## Results for hydrogen interstitials: maximum atomic spin moment and gap between filled and empty levels

For 13 hydrogen interstitials, we calculated the maximum atomic spin moment and gap between filled and empty levels with r2SCAN, using VASP 6.6.1. The results are collected in the following table. The crystal structures had been relaxed with PBE before these calculations.

| crystal | crystal structure | defect | max. spin moment of an atom (μB) | gap between filled and empty levels (eV) |
|---|---|---|---|---|
| YSc2Al2N5 | C2/m | H interstitial, cell of 31 atoms | 0.13 | 0.200 |
| Si6GeC5 | P31m | H interstitial, cell of 37 atoms | 0.15 | 0.129 |
| ScAl2N3 | P-3m1 | H interstitial, cell of 37 atoms | 0.17 | 0.073 |
| MgO | rock salt | H interstitial, cell of 33 atoms | 0.30 | 1.822 |
| Zr2HfTiO8 | Pm | H interstitial, cell of 25 atoms | 0.31 | 1.772 |
| NaHO | P2_1/m | H interstitial, cell of 25 atoms | 0.33 | 1.617 |
| NaLiC2 | C2 | H interstitial, cell of 25 atoms | 0.34 | 1.957 |
| BN | wurtzite | H interstitial, cell of 37 atoms | 0.37 | 1.935 |
| TaNbO5 | Pm | H interstitial, cell of 29 atoms | 0.38 | 2.004 |
| TiSi3O8 | C2/m | H interstitial, cell of 37 atoms | 0.38 | 0.000 |
| YTaO4 | P2/c | H interstitial, cell of 25 atoms | 0.48 | 0.624 |
| CaCuF4 | I4/mcm | H interstitial, cell of 25 atoms | 0.70 | 0.000 |
| Sr2NiTeO6 | I4/m | H interstitial, cell of 31 atoms | 1.59 | 0.000 |

For these crystals, the gap between filled and empty levels and the maximum atomic spin moment appear to be unrelated.